Below are the band gap, mean nearest-neighbour distance, ionisation energy and surface energy of 15 films with (010) faces. Each value was computed with r2SCAN in VASP 6.6.1.

| crystal | crystal structure | film | band gap (eV) | mean nearest-neighbour distance (Å) | ionisation energy (eV) | surface energy (J/m²) |
|---|---|---|---|---|---|---|
| MgV2O6(010) | C2/m | 3.5 Å | 2.878 | 1.723 | 7.8 | 0.441 |
| Ga2In2SbAs3(010) | Cm | 8.4 Å | 1.215 | 2.528 | 5.1 | 0.457 |
| AlIn2P3(010) | Cc | 10.5 Å | 1.867 | 2.405 | 5.5 | 0.725 |
| CdP2(010) | Pna2_1 | 11.0 Å | 1.092 | 2.312 | 4.9 | 0.788 |
| Ta2O5(010) | Cmmm | 19.7 Å | 1.389 | 1.933 | 5.9 | 0.793 |
| TiO2(010) | Pbca | 4.6 Å | 3.779 | 1.826 | 8.4 | 0.939 |
| ZnCdO2(010) | Cm | 8.5 Å | 1.097 | 1.988 | 5.9 | 0.961 |
| YScInN3(010) | Imm2 | 4.7 Å | 1.758 | 2.253 | 3.9 | 1.017 |
| ZrHfO4(010) | Pmmn | 3.5 Å | 4.174 | 1.984 | 6.4 | 1.081 |
| Sc3AlInN5(010) | Imm2 | 9.0 Å | 1.336 | 2.163 | 4.1 | 1.139 |
| ZrGeO4(010) | P2_1/c | 7.0 Å | 3.366 | 1.871 | 7.7 | 1.248 |
| HfTiO4(010) | P2_12_12 | 5.1 Å | 3.359 | 1.861 | 7.0 | 1.314 |
| ScInN2(010) | Pmc2_1 | 18.3 Å | 1.487 | 2.097 | 5.3 | 1.437 |
| In2O3(010) | Pbcn | 11.1 Å | 0.699 | 2.116 | 6.6 | 1.579 |
| ZrO2(010) | P2_1/c | 5.2 Å | 2.652 | 1.980 | 4.0 | 2.548 |

The ionisation energy ranges from 3.9 eV for YScInN3(010) to 8.4 eV for TiO2(010). As a rule, a larger mean nearest-neighbour distance goes with a lower ionisation energy, though not in every case. Compare AlIn2P3(010) (mean nearest-neighbour distance 2.405 Å, ionisation energy 5.5 eV) with ZrO2(010) (mean nearest-neighbour distance 1.980 Å, ionisation energy 4.0 eV). The mean nearest-neighbour distance is larger for AlIn2P3(010), but the ionisation energy is higher, contrary to the tendency. The mean ionisation energy is 6.6 eV for the 9 crystals that contain oxygen and 4.8 eV for all others. Although the mean nearest-neighbour distance of ZrHfO4(010) (1.984 Å) is close to that of ZrO2(010) (1.980 Å), the ionisation energy of ZrHfO4(010) is 6.4 eV, clearly different from the 4.0 eV of ZrO2(010).